Each of the 9 crystals that contain yttrium in this table comes with its density of states near the Fermi level, longitudinal speed of sound, shear modulus and Grüneisen parameter, as calculated with PBEsol in Quantum ESPRESSO 7.5.

| crystal | structure | DOS within 0.2 eV of the Fermi level (states/eV per atom) | longitudinal speed of sound (km/s) | shear modulus (GPa) | Grüneisen parameter at 300 K |
|---|---|---|---|---|---|
| YInPd2 | Heusler | 0.498 | 4.233 | 34.4 | 2.5 |
| YAuPb | half-Heusler | 0.082 | 3.506 | 38.0 | 1.8 |
| YRu2Si2 | I4/mmm | 0.507 | 6.228 | 83.5 | 1.4 |
| YRh3B | Pm-3m | 0.685 | 5.920 | 97.0 | 1.8 |
| YCu2Pb | Heusler | 0.322 | 3.654 | 30.7 | 2.1 |
| YInCu2 | Heusler | 0.340 | 4.476 | 43.9 | 2.0 |
| YAs | rock salt | 0.117 | 5.212 | 54.5 | 1.5 |
| YPd2Pb | Heusler | 0.505 | 3.676 | 26.1 | 3.2 |
| YSc2N3 | P-3m1 | 0.028 | 8.827 | 146.7 | 1.8 |

Crystals with a higher shear modulus tend to have a higher longitudinal speed of sound as well, though not in every case. Compare YAuPb with YPd2Pb. YAuPb has a higher shear modulus, 38.0 GPa against 26.1 GPa, and still its longitudinal speed of sound, at 3.506 km/s, is lower than that of YPd2Pb, at 3.676 km/s. Split the table in two. The 3 crystals that contain lead average 31.6 GPa in shear modulus, the others 76.7 GPa.